# Point defects in crystals that contain molybdenum, calculated maximum shift of a host atom, outward shift of the neighbours and defect formation energy

The table lists the maximum shift of a host atom, outward shift of the neighbours and defect formation energy of 10 point defects in crystals that contain molybdenum, calculated with PET-OMAD-S in UPET.

```
crystal,crystal structure,defect,max. shift of a host atom (Å),mean outward shift of neighbours (Å),defect formation energy (eV)
HfMoN2,P-6m2,"Mo-on-Hf antisite, cell of 32 atoms",0.198,-0.05,3.01
ZrMo2,cubic Laves,"Mo vacancy, cell of 23 atoms",0.082,-0.08,2.87
Ti5Ir6Mo,Pm,"Ir vacancy (site 4 of 6), cell of 23 atoms",0.209,-0.04,2.35
TaPt4MoSi6,Pm,"Mo-on-Pt antisite (site 2 of 4), cell of 24 atoms",0.088,0.00,1.85
Al10WMo,P312,"Al vacancy (site 2 of 5), cell of 35 atoms",0.098,-0.04,1.53
VMoN2,P-3m1,"Mo-on-V antisite, cell of 36 atoms",0.058,0.06,1.49
Ti2AlMo,Heusler,"Mo-on-Ti antisite, cell of 32 atoms",0.039,-0.03,0.45
TiMo8,I4/mmm,"Ti-on-Mo antisite (next to 6 Mo and 2 Ti), cell of 27 atoms",0.034,0.02,-0.35
PtMo,WC type,"Pt-on-Mo antisite, −1% biaxial strain in the (0001) plane, cell of 36 atoms",0.030,0.01,-0.56
TiMoN2,P-3m1,"Ti-on-Mo antisite, cell of 36 atoms",0.044,-0.03,-2.20
```

Defect formation energy ranges from −2.20 eV for the Ti-on-Mo antisite in TiMoN2 to 3.01 eV for the Mo-on-Hf antisite in HfMoN2. Crystals with a larger maximum shift of a host atom mostly have a higher defect formation energy as well.

The Al vacancy in Al10WMo goes against this: its maximum shift of a host atom is larger than that of the Mo vacancy in ZrMo2 (0.098 Å against 0.082 Å), yet its defect formation energy is lower (1.53 eV against 2.87 eV). The mean defect formation energy is 0.06 eV among the 4 crystals that contain titanium and 1.70 eV among the rest.

The energies are for neutral defects, with the pure elements as the source and sink of atoms.